## Maximum shift of a host atom, defect formation energy and outward shift of the neighbours for a set of point defects in crystals that contain scandium

The table below lists the calculated maximum shift of a host atom, defect formation energy and outward shift of the neighbours of 15 point defects in crystals that contain scandium. All values were obtained with PET-MAD-S 1.6 in UPET.

| crystal | crystal structure | defect | max. shift of a host atom (Å) | defect formation energy (eV) | mean outward shift of neighbours (Å) |
|---|---|---|---|---|---|
| Y2Sc2InN5 | Cm | In-on-Sc antisite (site 1 of 2), cell of 30 atoms | 0.075 | 4.29 | 0.056 |
| Sc3GaN4 | P4/mmm | Ga vacancy, cell of 31 atoms | 0.194 | 4.20 | 0.171 |
| Sc8ZrN6 | R-3 | Sc vacancy (6-fold site), cell of 29 atoms | 0.168 | 3.86 | 0.164 |
| CaScPt4 | F-43m | Pt-on-Sc antisite, cell of 24 atoms | 0.194 | 2.64 | -0.016 |
| ScVB4 | Pmmm | B vacancy (site 2 of 2), cell of 23 atoms | 0.200 | 2.35 | 0.138 |
| ScIn3 | Cu3Au type | Sc vacancy, cell of 31 atoms | 0.064 | 1.63 | -0.064 |
| ScAl2GaSe6 | R3 | Ga-on-Al antisite (site 1 of 2), cell of 40 atoms | 0.032 | 1.12 | 0.023 |
| ScRuP | P-62m | Sc-on-Ru antisite, cell of 27 atoms | 0.340 | 0.51 | 0.075 |
| Sc2Al3Pd3 | P-4m2 | Al-on-Pd antisite (next to 6 Al, 2 Pd and 4 Sc), cell of 32 atoms | 0.159 | 0.39 | 0.015 |
| Sc3AlCu2 | P4/mmm | Al-on-Sc antisite (8-fold site), cell of 24 atoms | 0.161 | 0.15 | -0.161 |
| LaY2ScO6 | R3 | Y-on-La antisite, cell of 40 atoms | 0.159 | -0.22 | -0.095 |
| NaMg4Sc | F-43m | Mg-on-Sc antisite, cell of 24 atoms | 0.048 | -0.27 | 0.015 |
| YScInN3 | P3m1 | Sc-on-Y antisite, cell of 24 atoms | 0.067 | -0.28 | -0.064 |
| Sc2AlGa2N5 | R-3m | Sc-on-Al antisite, cell of 40 atoms | 0.079 | -1.10 | 0.077 |
| Ba2ScPbO6 | Fm-3m | Sc-on-Ba antisite, cell of 30 atoms | 0.940 | -2.24 | -0.085 |

Of all entries, the Ga-on-Al antisite in ScAl2GaSe6 shows the smallest maximum shift of a host atom, 0.032 Å, and the Sc-on-Ba antisite in Ba2ScPbO6 the largest, 0.940 Å. For these crystals, knowing the outward shift of the neighbours says little about the maximum shift of a host atom.